This memo reports electron affinity, energy above the bulk, ionisation energy and mean nearest-neighbour distance for 9 sheets that contain oxygen. All values come from rVV10 calculations in the unnamed plane-wave code.

| crystal | form | electron affinity (eV) | energy above the bulk (J/m²) | ionisation energy (eV) | mean nearest-neighbour distance (Å) |
|---|---|---|---|---|---|
| PdN2O6 | single layer | 5.650 | 0.362 | 7.17 | 1.3501 |
| AgNO2 | 3 layers | 5.770 | 0.587 | 6.58 | 1.4938 |
| MgMn2O8 | 3 layers | 6.906 | 0.349 | 8.49 | 1.6533 |
| ZnMoO4 | 2 layers | 5.029 | 0.446 | 7.69 | 1.8529 |
| TiGeO3 | 2 layers | 3.910 | 0.313 | 5.53 | 1.9290 |
| Sn2O3 | 2 layers | 3.952 | 0.497 | 5.29 | 2.1125 |
| SnPbO2 | single layer | 2.489 | 0.477 | 4.82 | 2.2530 |
| PbO | 3 layers | 2.834 | 0.464 | 4.39 | 2.3615 |
| Tl2O | 2 layers | 3.996 | 0.439 | 4.88 | 2.5774 |

Crystals with a larger mean nearest-neighbour distance mostly have a lower ionisation energy. One exception is MgMn2O8 compared with PdN2O6. Its mean nearest-neighbour distance is larger (1.6533 Å against 1.3501 Å), while its ionisation energy is higher (8.49 eV against 7.17 eV). The mean nearest-neighbour distance ranges from 1.3501 Å for PdN2O6 up to 2.5774 Å for Tl2O.